Longitudinal speed of sound and band gap, calculated with r2SCAN in VASP 6.6.1, for 8 crystals that contain antimony. Values are below.

| crystal | structure | longitudinal speed of sound (km/s) | band gap (eV) |
|---|---|---|---|
| AlB3Sb4 | Amm2 | 5.51 | 0.2 |
| Al3SbAs2 | Cmcm | 5.02 | 0.0 |
| Al3GaSb3As | R3m | 4.91 | 0.6 |
| In6SbAsP4 | C222 | 4.50 | 0.5 |
| RuSbO3 | R3c | 4.28 | 0.0 |
| KMgSb | P4/nmm | 3.82 | 1.7 |
| In4BiSbP2 | Pmm2 | 3.82 | 0.0 |
| Sn2SbBr | P-6m2 | 3.13 | 0.0 |

In this table, band gap does not track longitudinal speed of sound in any visible way.